## Data on crystals with the spinel structure: band gap and net spin moment per atom

The band gap and net spin moment per atom of the 7 crystals with the spinel structure in the following table are calculated values, obtained with LDA as implemented in VASP 6.6.1. The crystal structures used here had been relaxed beforehand with r2SCAN. The mean atomic mass listed in the table is not a result of the calculations but follows directly from the chemical formula.

| crystal | band gap (eV) | net moment per atom (μB) | mean atomic mass (u) |
|---|---|---|---|
| NaV2O4 | 0.00 | 0.32 | 27 |
| Al2CoO4 | 0.32 | 0.43 | 25 |
| LiV2O4 | 0.00 | 0.27 | 25 |
| Ti2MnO4 | 0.00 | 0.57 | 31 |
| MnCr2O4 | 0.62 | 0.14 | 32 |
| V2AlO4 | 0.00 | 0.07 | 28 |
| Ga2CoO4 | 0.15 | 0.43 | 37 |

The net spin moment per atom ranges from 0.07 μB for V2AlO4 up to 0.57 μB for Ti2MnO4. No consistent pattern links the net spin moment per atom to the mean atomic mass among the crystals listed. A mean net spin moment per atom of 0.22 μB is found for the 3 crystals that contain vanadium, against 0.39 μB for all other entries.